Values of densities for crystals of space group P1

Calculated densities are given here for 8 crystals of space group P1. The method is PBE, and the program is VASP. The column of mean atomic mass needs no calculation. The formula fixes it.

| crystal | mean atomic mass (u) | density (g/cm³) |
|---|---|---|
| Pb3Te2Se | 159.30 | 7.84 |
| Tl3BiO4 | 110.76 | 9.63 |
| Cu5AgOs2 | 100.76 | 12.44 |
| TaPbO4 | 75.36 | 8.91 |
| TiBr3 | 71.89 | 3.39 |
| Ga3AlAs4 | 66.98 | 4.69 |
| TiSnS4 | 49.14 | 3.29 |
| Ti2GaS3 | 43.61 | 4.18 |

The density ranges from 3.29 g/cm³ for TiSnS4 to 12.44 g/cm³ for Cu5AgOs2. Where the mean atomic mass is higher, the density is usually higher too. Compare Pb3Te2Se with Cu5AgOs2. The mean atomic mass of Pb3Te2Se is higher: 159.30 u against 100.76 u. The density of Pb3Te2Se is lower: 7.84 g/cm³ against 12.44 g/cm³. Each atom of Pb3Te2Se occupies 33.73 Å³. Each atom of Cu5AgOs2 occupies 13.45 Å³. This is why Pb3Te2Se is less dense, even with heavier atoms. Density is the mean atomic mass divided by the volume per atom. The mean density is 3.62 g/cm³ for crystals that contain titanium. There are 3 of them. The remaining crystals average 8.70 g/cm³.